# Substitution energy and maximum gap near the Fermi level for a set of point defects in crystals that contain oxygen

For 9 point defects in crystals that contain oxygen, the substitution energy and maximum gap near the Fermi level were calculated with LDA, using CP2K 2026.2, and are given in the following table.

| crystal | crystal structure | defect | substitution energy (eV) | max. gap near the Fermi level (eV) |
|---|---|---|---|---|
| GeSn3O8 | P2 | Ti-doped, cell of 24 atoms | -4.7 | 2.101 |
| InGaZnO4 | R3m | Si-doped, cell of 28 atoms | -1.2 | 1.296 |
| BiIO | P4/nmm | Sn-doped, cell of 24 atoms | 0.4 | 0.559 |
| GeO2 | P4_2/mnm | Sn-doped, cell of 48 atoms | 0.9 | 1.856 |
| PbO | P6_3mc | Bi-doped, cell of 32 atoms | 1.2 | 1.087 |
| ZrO2 | P4_2/nmc | Y-doped, cell of 24 atoms | 2.3 | 4.056 |
| Si2GeO6 | C2 | Ga-doped, cell of 36 atoms | 2.4 | 4.765 |
| ZnGa2O4 | spinel | Pb-doped, cell of 28 atoms | 4.3 | 1.532 |
| TiO2 | P4_2/mnm | Ga-doped, +1.2% biaxial strain in the (001) plane, cell of 24 atoms | 5.8 | 1.834 |

The maximum gap near the Fermi level ranges from 0.559 eV for Sn-doped BiIO to 4.765 eV for Ga-doped Si2GeO6. Within this table, the maximum gap near the Fermi level and the substitution energy show no clear relation. A mean maximum gap near the Fermi level of 2.907 eV is found for the 3 crystals that contain germanium, and one of 1.727 eV for the rest. For Sn-doped GeO2 and Ga-doped TiO2, nearly equal values of maximum gap near the Fermi level (1.856 eV, 1.834 eV) are accompanied by clearly different values of substitution energy (0.9 eV, 5.8 eV). The energies listed are those of neutral defects, referred to the pure elements for the atoms added or removed.